For 17 films with (001) faces, the minimum direct gap, ionisation energy and surface energy were calculated with PBE. The program used was VASP. The table below shows the results.

| crystal | crystal structure | film | minimum direct gap (eV) | ionisation energy (eV) | surface energy (J/m²) |
|---|---|---|---|---|---|
| Sc2InN3(001) | Immm | 19.4 Å | 0.51 | 3.73 | 2.496 |
| PbS(001) | rock salt | 15.0 Å | 0.88 | 4.41 | 0.192 |
| CdSb(001) | Pbca | 13.1 Å | 0.49 | 4.43 | 0.239 |
| Ag2Se(001) | P2_12_12_1 | 3.8 Å | 0.85 | 4.53 | 0.230 |
| TiWO4(001) | P2_1/c | 5.0 Å | 0.39 | 4.82 | 0.859 |
| AlN(001) | rock salt | 8.1 Å | 3.28 | 4.85 | 1.326 |
| In2WO6(001) | P4_2/mnm | 4.8 Å | 0.92 | 5.17 | 1.319 |
| ZnO(001) | rock salt | 10.8 Å | 1.93 | 5.18 | 0.592 |
| MgH2(001) | rutile | 6.0 Å | 4.05 | 5.66 | 0.638 |
| KI(001) | rock salt | 10.8 Å | 3.91 | 5.70 | 0.083 |
| Li2HIO(001) | Pnma | 13.2 Å | 3.76 | 5.78 | 0.190 |
| MgSiO3(001) | C2/m | 22.2 Å | 2.68 | 6.02 | 1.454 |
| Al4SiO8(001) | C2/m | 22.3 Å | 2.57 | 6.50 | 1.656 |
| KClO4(001) | Pnma | 7.4 Å | 5.49 | 7.45 | 0.093 |
| CaMoO4(001) | I4_1/a | 11.6 Å | 3.30 | 7.48 | 0.378 |
| ScNbO4(001) | I4_1/a | 10.6 Å | 3.40 | 7.61 | 0.561 |
| CO2(001) | P4_12_12 | 9.9 Å | 5.72 | 9.20 | −0.674 |

Among these crystals, the ionisation energy ranges from 3.73 eV for Sc2InN3(001) to 9.20 eV for CO2(001). As a rule of thumb for this table, the larger the minimum direct gap, the higher the ionisation energy. Not every pair of crystals follows it. The tendency does not hold for MgH2(001) and Al4SiO8(001). For MgH2(001), the minimum direct gap is 4.05 eV and the ionisation energy is 5.66 eV. For Al4SiO8(001), they are 2.57 eV and 6.50 eV. So MgH2(001) has the larger minimum direct gap but the lower ionisation energy.